The table below lists the lattice parameter a, elastic constant C44, Young's modulus and bulk modulus of 6 crystals of space group P3m1 that contain ruthenium, calculated with SevenNet-l3i5 in SevenNet 0.13.0.

| crystal | a (Å) | C44 (GPa) | Young's modulus (GPa) | bulk modulus (GPa) |
|---|---|---|---|---|
| CoNiRuGe6 | 4.0561 | 8.52 | 25.84 | 119.62 |
| Al6CoNiRu | 4.0293 | 18.54 | 53.49 | 101.99 |
| CoNiRuSi6 | 3.7961 | 34.09 | 62.96 | 165.68 |
| Al6CoRu3 | 4.1576 | 44.51 | 118.53 | 136.17 |
| Co2RhRu | 2.6578 | 74.53 | 215.64 | 247.90 |
| CoIrRu | 2.6645 | 87.74 | 282.70 | 259.02 |

Of all entries, Al6CoRu3 has the largest lattice parameter a (4.1576 Å) and Co2RhRu the smallest (2.6578 Å). In general, a higher bulk modulus goes with a smaller lattice parameter a in this table, though not in every case. One case against the tendency: Al6CoRu3, with a higher bulk modulus than Al6CoNiRu (136.17 GPa against 101.99 GPa), has a lattice parameter a of 4.1576 Å, which is larger than the 4.0293 Å of Al6CoNiRu. Averaged over the 3 crystals that contain nickel, the lattice parameter a is 3.9605 Å, compared with 3.1600 Å for the rest.

A calculated result does not mean that a crystal can be made. Some entries here exist only on paper.